Computed surface energy and density of states near the Fermi level for films with (100) faces that contain silicon

All entries in the table come from PBE calculations in VASP 6.6.1 and give the surface energy and density of states near the Fermi level of 9 films with (100) faces that contain silicon.

```
crystal         crystal structure    film  surface energy (J/m²)  DOS within 0.2 eV of the Fermi level (states/eV per atom)
BaLi2Si(100)                 Pmmn   7.0 Å                  0.700                                                        0.5
LaNi2SiSn(100)               I4mm   8.5 Å                  1.144                                                        0.7
CoNiIrSi6(100)               I4mm   7.7 Å                  1.342                                                        0.3
Fe2SiGe(100)                 P2_1   4.6 Å                  1.460                                                        0.7
TiTaSiGe(100)              Pmn2_1   3.5 Å                  1.693                                                        1.2
ZrHfSi2(100)               P2_1/m  10.6 Å                  1.798                                                        0.5
TaWSi4(100)                  C2/m   4.0 Å                  2.131                                                        0.8
Co3NiSi4(100)                P2_1   8.9 Å                  2.246                                                        0.8
Ta6SiC5(100)                 C2/m   9.7 Å                  3.113                                                        0.4
```

CoNiIrSi6(100) sits at the bottom of the density of states near the Fermi level range with 0.3 states/eV per atom, and TiTaSiGe(100) at the top with 1.2 states/eV per atom. Within these crystals, the surface energy gives little guide to the density of states near the Fermi level.